The table below gives the volume per atom, formation energy and minimum direct gap of 10 crystals that contain tantalum, as calculated with r2SCAN in the unnamed plane-wave code.

| crystal | volume per atom (Å³) | formation energy (eV/atom) | minimum direct gap (eV) |
|---|---|---|---|
| TaNbH2O6 (R3) | 9.0 | -2.100 | 3.342 |
| Li2TaNbO6 (R3) | 10.5 | -2.870 | 4.111 |
| Na2TaNbO6 (R3) | 11.9 | -2.815 | 3.288 |
| TaNbAg2O6 (R3) | 12.2 | -2.153 | 2.392 |
| K2TaNbO6 (P4/mmm) | 12.7 | -2.847 | 2.400 |
| K2TaNbO6 (Fm-3m) | 12.7 | -2.847 | 2.243 |
| K2TaNbO6 (R3m) | 12.8 | -2.849 | 2.635 |
| K2TaNbO6 (Cm) | 12.8 | -2.851 | 2.836 |
| Ta2O5 (Cmmm) | 13.8 | -3.074 | 3.322 |
| Ta2O5 (Pbam) | 17.2 | -2.975 | 3.551 |

- The formation energy is highest for TaNbH2O6 (-2.100 eV/atom) and lowest for Ta2O5 (Cmmm) (-3.074 eV/atom).
- The formation energy and the volume per atom broadly run in opposite directions: the crystals with a higher formation energy mostly have a smaller volume per atom.
- Against this tendency, K2TaNbO6 (P4/mmm) has a higher formation energy than Li2TaNbO6 (-2.847 eV/atom against -2.870 eV/atom) and still a larger volume per atom (12.7 Å³ against 10.5 Å³).

These results say nothing about whether each crystal can be made, and some of the crystals exist only on paper.